## Calculated mean nearest-neighbour distance, shear modulus, longitudinal speed of sound and Debye temperature for crystals that contain hafnium

This entry collects mean nearest-neighbour distance, shear modulus, longitudinal speed of sound and Debye temperature for 13 crystals that contain hafnium. None of the values is measured: I calculated all of them in SevenNet with SevenNet-l3i5.

| crystal | mean nearest-neighbour distance (Å) | shear modulus (GPa) | longitudinal speed of sound (km/s) | elastic Debye temperature (K) |
|---|---|---|---|---|
| HfTiSiGeO8 (I-4m2) | 1.76 | 88.15 | 7.6 | 588 |
| HfGe2SnO8 (P2) | 1.94 | 87.79 | 6.6 | 523 |
| ZrHf2NbO8 (C2/m) | 2.09 | 75.09 | 6.5 | 460 |
| ZrHfCN (P2/m) | 2.29 | 132.92 | 6.4 | 524 |
| Hf3Ta3Al6C10 (P-3m1) | 2.11 | 113.82 | 6.4 | 525 |
| HfTa2C3 (I4/mmm) | 2.24 | 163.40 | 6.1 | 504 |
| Hf2NbVN4 (C2/m) | 2.16 | 108.88 | 6.1 | 481 |
| HfTaC2 (P-3m1) | 2.31 | 142.05 | 6.0 | 477 |
| HfTi2WSi4 (Pm) | 2.50 | 64.45 | 5.8 | 388 |
| HfCoNiSi2 (I-4m2) | 2.38 | 52.25 | 5.6 | 347 |
| Zr2HfTiN2 (Pm) | 2.18 | 32.31 | 5.2 | 275 |
| Hf7TiC5 (Cm) | 2.22 | 83.41 | 4.9 | 362 |
| ZrHf (R-3m) | 3.19 | 23.29 | 3.7 | 183 |

On the whole, the mean nearest-neighbour distance is smaller where the longitudinal speed of sound is higher. ZrHfCN has a higher longitudinal speed of sound than Zr2HfTiN2 (6.4 km/s against 5.2 km/s), yet its mean nearest-neighbour distance is larger: 2.29 Å against 2.18 Å.